## Sulfur vacancies: defect formation energy, maximum shift of a host atom and outward shift of the neighbours

Here we look at 16 sulfur vacancies. Their defect formation energy, maximum shift of a host atom and outward shift of the neighbours were calculated in VASP with PBE+D3(BJ), and the table below shows the results.

<table>
<tr><th>crystal</th><th>crystal structure</th><th>defect</th><th>defect formation energy (eV)</th><th>max. shift of a host atom (Å)</th><th>mean outward shift of neighbours (Å)</th></tr>
<tr><td>Sn4SeS7</td><td>Pm</td><td>S vacancy (site 4 of 7), cell of 23 atoms</td><td>1.747</td><td>0.7</td><td>0.01</td></tr>
<tr><td>Hf3SeS5</td><td>P31m</td><td>S vacancy (site 1 of 2), cell of 26 atoms</td><td>3.964</td><td>0.3</td><td>0.31</td></tr>
<tr><td>NbW3SeS7</td><td>P3m1</td><td>S vacancy (site 4 of 7), cell of 35 atoms</td><td>2.912</td><td>0.2</td><td>0.11</td></tr>
<tr><td>W3MoTe4S4</td><td>Pm</td><td>S vacancy (site 1 of 4), cell of 23 atoms</td><td>2.663</td><td>0.2</td><td>0.09</td></tr>
<tr><td>TiSeS</td><td>P-3m1</td><td>S vacancy, cell of 23 atoms</td><td>3.112</td><td>0.2</td><td>0.17</td></tr>
<tr><td>Ti2Se3S</td><td>P3m1</td><td>S vacancy, cell of 23 atoms</td><td>3.353</td><td>0.2</td><td>0.16</td></tr>
<tr><td>Mo4Te3S5</td><td>Cm</td><td>S vacancy (site 5 of 5), cell of 23 atoms</td><td>3.385</td><td>0.1</td><td>-0.02</td></tr>
<tr><td>TiPtMo2S8</td><td>P3m1</td><td>S vacancy (site 6 of 8), cell of 35 atoms</td><td>3.465</td><td>0.1</td><td>0.02</td></tr>
<tr><td>Pt3Se4S2</td><td>R3</td><td>S vacancy (site 2 of 2), cell of 35 atoms</td><td>1.882</td><td>0.1</td><td>0.00</td></tr>
<tr><td>W3MoSe3S5</td><td>Cm</td><td>S vacancy (site 3 of 5), cell of 23 atoms</td><td>3.444</td><td>0.1</td><td>-0.05</td></tr>
<tr><td>W3MoS8</td><td>Pmm2</td><td>S vacancy (site 3 of 4), cell of 23 atoms</td><td>3.438</td><td>0.0</td><td>-0.04</td></tr>
<tr><td>W4Se3S5</td><td>Pm</td><td>S vacancy (site 2 of 5), cell of 23 atoms</td><td>3.671</td><td>0.0</td><td>-0.04</td></tr>
<tr><td>ZrHfTeS3</td><td>P3m1</td><td>S vacancy (site 1 of 3), cell of 23 atoms</td><td>4.465</td><td>0.0</td><td>0.04</td></tr>
<tr><td>WSeS</td><td>P-6m2</td><td>S vacancy (site 2 of 2), cell of 35 atoms</td><td>3.610</td><td>0.0</td><td>-0.04</td></tr>
<tr><td>WMoTe2S2</td><td>P-6m2</td><td>S vacancy, cell of 23 atoms</td><td>4.011</td><td>0.0</td><td>-0.02</td></tr>
<tr><td>Mo2SeS3</td><td>P3m1</td><td>S vacancy (site 2 of 3), cell of 23 atoms</td><td>3.429</td><td>0.0</td><td>-0.02</td></tr>
</table>

The outward shift of the neighbours is largest for the S vacancy in Hf3SeS5, at 0.31 Å, and smallest for the S vacancy in W3MoSe3S5, at -0.05 Å. If you plot the maximum shift of a host atom against the outward shift of the neighbours, most points follow a rising trend, so a larger outward shift of the neighbours usually means a larger maximum shift of a host atom. You can see an exception in the S vacancy in ZrHfTeS3 and the S vacancy in Mo4Te3S5: the S vacancy in ZrHfTeS3 has the larger outward shift of the neighbours of the two, 0.04 Å compared with -0.02 Å, and still its maximum shift of a host atom (0.0 Å) is smaller than that of the S vacancy in Mo4Te3S5 (0.1 Å). For the 3 crystals in the table that contain titanium, the outward shift of the neighbours averages 0.12 Å. The other crystals have a mean outward shift of the neighbours of 0.03 Å. All defects here are neutral, and their energies refer to atoms exchanged with the pure elements.